Density of states near the Fermi level and lattice parameter a of crystals of space group Pm that contain carbon

We report density of states near the Fermi level and lattice parameter a of 9 crystals of space group Pm that contain carbon, all computed with r2SCAN using GPAW.

| crystal | DOS within 0.2 eV of the Fermi level (states/eV per atom) | a (Å) |
|---|---|---|
| NbMoCN | 0.474 | 5.1827 |
| NbW2CN2 | 0.315 | 5.1005 |
| NbMo3C2N2 | 0.250 | 5.0248 |
| Ta2NbCN2 | 0.209 | 5.2026 |
| Nb2WCN2 | 0.172 | 5.1700 |
| Ta2WCN2 | 0.130 | 5.1629 |
| Si3Ge3SnC | 0.118 | 6.6341 |
| Si2Ge3Pb2C | 0.091 | 5.7046 |
| Si2Ge3Sn2C | 0.024 | 5.5682 |

Si3Ge3SnC has the largest lattice parameter a (6.6341 Å), NbMo3C2N2 the smallest (5.0248 Å). Crystals with a higher density of states near the Fermi level mostly have a smaller lattice parameter a. Counter to this, the lattice parameter a of NbMoCN (5.1827 Å) is larger than that of NbMo3C2N2 (5.0248 Å), although NbMoCN has the higher density of states near the Fermi level (0.474 states/eV per atom against 0.250 states/eV per atom). The trend also fails for Ta2NbCN2 versus Ta2WCN2, where the higher density of states near the Fermi level of Ta2NbCN2 (0.209 states/eV per atom vs. 0.130 states/eV per atom) is accompanied by a larger lattice parameter a (5.2026 Å vs. 5.1629 Å). The mean lattice parameter a is 5.9690 Å for the 3 crystals that contain germanium and 5.1406 Å for all others.